Listed below are the defect formation energy, density of states near the Fermi level, maximum shift of a host atom and outward shift of the neighbours of 7 point defects in crystals that contain ruthenium, as calculated with r2SCAN using the unnamed plane-wave code.

```
crystal     crystal structure                                                                         defect  defect formation energy (eV)  DOS within 0.4 eV of the Fermi level (states/eV per atom)  max. shift of a host atom (Å)  mean outward shift of neighbours (Å)
NiPd2RuGe2              P-4m2                                                   Ni vacancy, cell of 23 atoms                         0.244                                                       0.52                          0.292                                -0.124
RuMo                  WC type  Mo-on-Ru antisite, +1.2% biaxial strain in the (0001) plane, cell of 36 atoms                         1.045                                                       0.95                          0.026                                 0.022
AlRu                CsCl type                                            Ru-on-Al antisite, cell of 32 atoms                         1.191                                                       0.77                          0.021                                -0.006
TaNbRu6                  C2/m                     Ru vacancy (next to 1 Nb, 8 Ru and 3 Ta), cell of 31 atoms                         2.347                                                       1.00                          0.094                                -0.017
RhRu11                   Amm2                                     Ru vacancy (site 8 of 8), cell of 35 atoms                         3.001                                                       0.87                          0.038                                -0.003
Al3Rh2Ru               P4/mmm                             Ru-on-Al antisite (14-fold site), cell of 24 atoms                         3.247                                                       0.40                          0.077                                 0.011
RuB2                     Pmmn                                                   Ru vacancy, cell of 23 atoms                         4.291                                                       0.24                          0.121                                -0.076
```

The outward shift of the neighbours ranges from -0.124 Å for the Ni vacancy in NiPd2RuGe2 to 0.022 Å for the Mo-on-Ru antisite in RuMo. The outward shifts of the neighbours and maximum shifts of a host atom in the table are broadly anticorrelated: crystals with a larger outward shift of the neighbours mostly show a smaller maximum shift of a host atom. Counter to this tendency, the maximum shift of a host atom of the Ru-on-Al antisite in Al3Rh2Ru (0.077 Å) is larger than that of the Ru-on-Al antisite in AlRu (0.021 Å), even though the outward shift of the neighbours of the Ru-on-Al antisite in Al3Rh2Ru is larger (0.011 Å vs -0.006 Å). The defects considered carry no charge, and the pure elements were taken as the reservoirs for exchanged atoms.